## Crystals of three elements compared by density, band gap and minimum optical phonon frequency

The table lists the density, band gap and minimum optical phonon frequency of 10 crystals of three elements, calculated with PBE+D4 in VASP. The mean atomic mass does not come from the calculations. It follows from the formula.

| crystal | structure | density (g/cm³) | band gap (eV) | mean atomic mass (u) | min. optical phonon at Γ (cm⁻¹) |
|---|---|---|---|---|---|
| GaInSe3 | R3m | 5.5 | 0.33 | 84 | 31.4 |
| ZnCdSe2 | P3m1 | 5.4 | 0.70 | 84 | 35.1 |
| Ga2SiTe | P3m1 | 4.8 | 0.00 | 74 | 39.2 |
| CaIn2Si2 | P4mm | 4.0 | 0.00 | 65 | 46.2 |
| CdZnS2 | P3m1 | 4.5 | 1.40 | 60 | 50.5 |
| BaAg2Se2 | I4/mmm | 7.0 | 0.74 | 102 | 51.6 |
| RbCdF3 | cubic perovskite | 4.7 | 3.15 | 51 | 60.0 |
| CsCdF3 | cubic perovskite | 5.4 | 3.28 | 60 | 77.5 |
| NaLi2Sb | Heusler | 3.4 | 0.70 | 40 | 144.6 |
| NaHF2 | R-3m | 2.1 | 6.88 | 15 | 153.0 |

In most pairs of crystals, the one with the higher minimum optical phonon frequency has the lower mean atomic mass. Compare BaAg2Se2 with Ga2SiTe: BaAg2Se2 has the higher minimum optical phonon frequency (51.6 cm⁻¹ versus 39.2 cm⁻¹) but the higher mean atomic mass (102 u versus 74 u). The minimum optical phonon frequency ranges from 31.4 cm⁻¹ for GaInSe3 to 153.0 cm⁻¹ for NaHF2. Compared with measurement, PBE+D4 usually underestimates band gaps.